This memo reports the density and volume per atom of 11 crystals of four elements. All values were calculated with PBEsol using Quantum ESPRESSO.

| crystal | structure | density (g/cm³) | volume per atom (Å³) |
|---|---|---|---|
| Ta2W3MoC6 | Cm | 14.135 | 10.59 |
| ZrHfRu2Sb2 | R3m | 9.687 | 20.44 |
| Sr2CaTa3O9 | P4/mmm | 7.758 | 12.87 |
| Mg2Cd3Hg3O8 | Pm | 7.580 | 15.27 |
| ScBiSeO2 | I4mm | 7.436 | 16.30 |
| ZnCd2Hg2Te5 | Imm2 | 6.658 | 33.16 |
| Sr2ZrRuO6 | P4/mmm | 5.979 | 12.87 |
| GaInBAs3 | Imm2 | 5.536 | 21.00 |
| LiIn2CuF8 | C2/m | 4.813 | 13.00 |
| Al2InB3N6 | Cm | 4.522 | 8.73 |
| CsSnI2Br | Imma | 4.477 | 43.42 |

No clear relation between density and volume per atom is apparent in this table. Density follows directly from two quantities: the mean atomic mass and the volume per atom, the former divided by the latter. With u and Å³ as units, the factor 1.6605 gives g/cm³. The largest volume per atom in the table belongs to CsSnI2Br (43.42 Å³). The smallest belongs to Al2InB3N6 (8.73 Å³).